For 11 chlorine-doped crystals that contain sulfur, the distance to the site's neighbours, change in volume per atom and substitution energy were calculated with PET-OMat-S, using UPET, and are given in the following table.

| crystal | crystal structure | defect | mean distance to neighbours (Å) | change in volume (%) | substitution energy (eV) |
|---|---|---|---|---|---|
| Pb2TeS | R-3m | Cl-doped, cell of 28 atoms | 3.237 | 1.524 | -0.81 |
| Pb2SeS | R-3m | Cl-doped, cell of 28 atoms | 3.192 | 1.553 | -0.77 |
| SnPbSeS | Pmm2 | Cl-doped, cell of 32 atoms | 3.138 | 0.595 | -0.54 |
| ZrSO | P2_13 | Cl-doped, cell of 24 atoms | 2.943 | 0.492 | -0.28 |
| ZnCd5Se2S4 | Cm | Cl-doped, cell of 24 atoms | 2.813 | 2.081 | 0.01 |
| Zr3HfSi4S4 | I4mm | Cl-doped, cell of 24 atoms | 2.767 | 0.549 | 0.51 |
| GaCuSeS | Cc | Cl-doped, +0.75% biaxial strain in the (001) plane, cell of 32 atoms | 2.731 | 1.725 | 0.56 |
| Ti5S8 | C2/m | Cl-doped, cell of 26 atoms | 2.630 | 0.986 | -0.13 |
| Zn4SeS3 | Amm2 | Cl-doped, cell of 32 atoms | 2.590 | -0.071 | 0.21 |
| ZnCu2GeS4 | Pmn2_1 | Cl-doped, cell of 32 atoms | 2.552 | 1.901 | 0.25 |
| RuS2 | Pa-3 | Cl-doped, cell of 24 atoms | 2.463 | 0.897 | 1.00 |

A larger distance to the site's neighbours goes, as a rule, with a lower substitution energy. An exception is Cl-doped Zr3HfSi4S4 compared with Cl-doped Ti5S8. Although Cl-doped Zr3HfSi4S4 has the larger distance to the site's neighbours, 2.767 Å against 2.630 Å, its substitution energy of 0.51 eV is higher than the -0.13 eV of Cl-doped Ti5S8. With respect to the distance to the site's neighbours, the extremes are Cl-doped Pb2TeS at 3.237 Å and Cl-doped RuS2 at 2.463 Å. Averaged over the 3 crystals that contain lead, the distance to the site's neighbours is 3.189 Å, compared with 2.686 Å for the others. The defect energies are for neutral defects, with atoms exchanged with the pure elements.